Crystals of space group P6_3mc: calculated effective hole mass, effective electron mass and band gap

Listed below are 12 crystals of space group P6_3mc together with their effective hole mass, effective electron mass and band gap, as calculated with PBEsol in Quantum ESPRESSO.

```
crystal,hole mass (mₑ),electron mass (mₑ),band gap (eV)
Ga3As2P,0.1,0.151,0.729
ZnSe,0.2,0.094,1.256
AlGa2P3,0.3,0.328,1.311
B4P3N,0.3,0.389,0.653
CsSnP,0.3,0.153,0.565
ZnS,0.4,0.171,2.123
MgS,0.7,0.254,3.324
MgZn4O5,0.8,0.188,1.033
NaTlO,1.5,0.259,0.872
MgSn4O5,1.7,0.624,0.390
Sc2BN3,2.6,0.404,2.270
SrNiO3,3.7,1.546,1.164
```

Crystals with a larger effective hole mass mostly show a larger effective electron mass too, even if a few do not follow this pattern. Compare MgZn4O5 with B4P3N. Although MgZn4O5 has the larger effective hole mass (0.8 mₑ versus 0.3 mₑ), its effective electron mass of 0.188 mₑ is smaller than that of B4P3N, which is 0.389 mₑ.

If we separate out the 4 crystals that contain oxygen, their mean effective electron mass comes to 0.654 mₑ, while the rest average 0.243 mₑ. The effective electron mass spans a range from 0.094 mₑ for ZnSe to 1.546 mₑ for SrNiO3. With PBEsol, calculated band gaps tend to be smaller than the measured ones.